I used CP2K 2026.2 with PBE to calculate the net spin moment per atom, degree of spin polarisation near the Fermi level and density of states near the Fermi level of the 13 crystals that contain titanium in this table.

```
crystal,net moment per atom (μB),degree of spin polarisation (%),DOS within 0.2 eV of the Fermi level (states/eV per atom)
TiAg3 (Cu3Au type),0.56,58.08,1.335
HfTiCoSi2 (I-4m2),0.25,40.62,0.736
HfTi2PbO6 (R32),0.17,62.68,0.422
LaTiAl2O6 (P4/mmm),0.10,100.00,0.174
ZrTi2PbO6 (R32),0.19,77.02,0.440
LaTiAl2O6 (R32),0.10,100.00,0.293
TiNbO4 (I-4m2),0.12,75.88,0.562
LaTiBi2O6 (P3m1),0.09,75.58,0.418
TiFeNi3Pt3 (P-4m2),0.67,69.43,0.520
Na2Ti2Sb2O (I4/mmm),0.06,17.18,0.517
Ti3Sn3S2O2 (C2),0.13,1.77,0.568
TiFeO3 (R-3),0.80,100.00,0.428
TiCrS2 (P-3m1),0.92,9.08,0.653
```

As a rule in this table, a higher density of states near the Fermi level goes together with a lower degree of spin polarisation near the Fermi level. I note TiAg3 against Ti3Sn3S2O2 as an exception: the density of states near the Fermi level is 1.335 states/eV per atom vs. 0.568 states/eV per atom, so the density of states near the Fermi level of TiAg3 is higher, while its degree of spin polarisation near the Fermi level, 58.08 %, is higher than the 1.77 % I get for Ti3Sn3S2O2. For TiFeNi3Pt3 I get a density of states near the Fermi level of 0.520 states/eV per atom and for Na2Ti2Sb2O one of 0.517 states/eV per atom, so nearly the same. Their degrees of spin polarisation near the Fermi level, 69.43 % and 17.18 %, are clearly apart.